# A look at outward shift of the neighbours and maximum gap near the Fermi level in point defects in crystals that contain gallium

Here are 8 point defects in crystals that contain gallium, each with its outward shift of the neighbours and maximum gap near the Fermi level. The numbers come from calculations with r2SCAN, run in the unnamed plane-wave code.

| crystal | crystal structure | defect | mean outward shift of neighbours (Å) | max. gap near the Fermi level (eV) |
|---|---|---|---|---|
| AlGaO3 | R32 | Ga-on-Al antisite, cell of 40 atoms | 0.050 | 4.847 |
| AlGa3O6 | R3 | O vacancy (site 2 of 2), cell of 39 atoms | −0.066 | 3.123 |
| ZnGa2S4 | I-4 | S vacancy, cell of 34 atoms | −0.114 | 2.627 |
| InGaZnO4 | Imma | In-on-Ga antisite, cell of 28 atoms | 0.128 | 2.311 |
| GaAlN2 | P3m1 | N vacancy (site 6 of 6), cell of 47 atoms | −0.063 | 2.155 |
| Ga3AsP2 | Cm | Ga-on-As antisite (site 1 of 2), cell of 36 atoms | 0.001 | 1.056 |
| AlGaCu2Se4 | I-4 | Ga-on-Al antisite, cell of 40 atoms | 0.022 | 0.893 |
| Ga3In4AsP6 | Cm | P-on-In antisite (site 3 of 4), cell of 28 atoms | −0.111 | 0.427 |

There is no clear link between the maximum gap near the Fermi level and the outward shift of the neighbours in these crystals. The maximum gap near the Fermi level spans a range from 0.427 eV for the P-on-In antisite in Ga3In4AsP6 to 4.847 eV for the Ga-on-Al antisite in AlGaO3.